### Computed net spin moment per atom and Fermi velocity for crystals that contain iron

We report the calculated net spin moment per atom and Fermi velocity of 14 crystals that contain iron. All values come from revPBE runs in SIESTA. The crystal structures were relaxed beforehand with PBE.

```
crystal	structure	net moment per atom (μB)	mean Fermi velocity (×10⁵ m/s)
ZnCdFeNi	Pmm2	0.764	3.466
AlFeNi2	P4/mmm	0.863	3.199
FeCoNi2	F-43m	1.427	2.222
FeCo	CsCl type	2.293	4.341
FeCo3	Cu3Au type	1.881	3.457
FeCo2Ni	R-3m	1.635	2.638
Fe2CoNi	P4/mmm	2.037	2.442
AlFeNiRu	F-43m	1.045	2.493
FeCo	Cmme	2.182	2.841
FePdPt	P3m1	1.236	4.590
Fe2TeSe	P-6m2	0.000	1.179
FePd	R-3m	1.621	3.666
FePt3	Cu3Au type	1.085	3.347
FeNi3	Cu3Au type	1.220	3.412
```

Among these crystals, the net spin moment per atom of FeCo (CsCl type) is largest, at 2.293 μB. That of Fe2TeSe is smallest, at 0.000 μB. The data give no clear link between the Fermi velocity and the net spin moment per atom.